# Crystals of three elements, calculated formation energy and mean nearest-neighbour distance

For 11 crystals of three elements, the formation energy and mean nearest-neighbour distance were calculated with PBEsol in GPAW 26.7.0. The values are given below. Unlike the other columns, the mean atomic mass is fixed by the formula.

\begin{tabular}{lrrr}
\hline
crystal & mean atomic mass (u) & formation energy (eV/atom) & mean nearest-neighbour distance (Å) \\
\hline
Co2Cu3Ag (Pm) & 69 & 0.21 & 2.507 \\
Cu8SiGe3 (I4mm) & 63 & 0.01 & 2.421 \\
HfTaC2 (P-6m2) & 96 & -0.24 & 2.232 \\
TiTa2Co9 (R3m) & 78 & -0.27 & 2.454 \\
BaGa3Sn2 (P-3m1) & 97 & -0.34 & 2.961 \\
ScTaH2 (Pmmm) & 57 & -0.35 & 1.922 \\
In2HgS4 (I-4) & 80 & -0.49 & 2.484 \\
Ta6CN2 (P312) & 125 & -0.93 & 2.152 \\
YAlPt (P-62m) & 104 & -1.12 & 2.753 \\
LiNbS2 (P3m1) & 41 & -1.21 & 2.479 \\
SrCaF4 (R-3m) & 34 & -3.93 & 2.377 \\
\hline
\end{tabular}

No tendency linking the mean atomic mass to the mean nearest-neighbour distance can be made out from these values. Of all entries, the mean nearest-neighbour distance is largest for BaGa3Sn2, at 2.961 Å, and smallest for ScTaH2, at 1.922 Å.